The table below lists the Debye temperature, elastic constant C11 and Young's modulus of 12 crystals that contain cobalt, all calculated with MEAM in LAMMPS 22 Jul 2025.

```
crystal    structure  elastic Debye temperature (K)  C11 (GPa)  Young's modulus (GPa)
AlCo       CsCl type                            618     267.46                 270.77
Co3Pd2        I4/mmm                            523     421.54                 352.38
CoNi7          Fm-3m                            486     272.75                 243.31
Co7Ni          Fm-3m                            484     308.57                 242.62
FeCoNi          I4mm                            428     345.66                 187.91
MnCo3          P-6m2                            428     291.58                 187.44
Fe9Co5Ni2     P4/mmm                            423     230.38                 181.23
Co2Cu      CdI2 type                            419     306.96                 187.94
Fe4Co3            R3                            406     321.61                 167.72
MnFeCo2       P4/mmm                            389     211.78                 154.87
MnCo3           R-3m                            336     308.27                 119.62
CoPt         WC type                            306     373.21                 200.02
```

Crystals with a higher Young's modulus mostly have a higher Debye temperature as well, though not in every case. CoPt and Fe9Co5Ni2 go against this. CoPt has the higher Young's modulus of the two (200.02 GPa against 181.23 GPa), yet its Debye temperature is lower: 306 K against 423 K. Of all the crystals here, CoPt has the lowest Debye temperature, 306 K, and AlCo the highest, 618 K.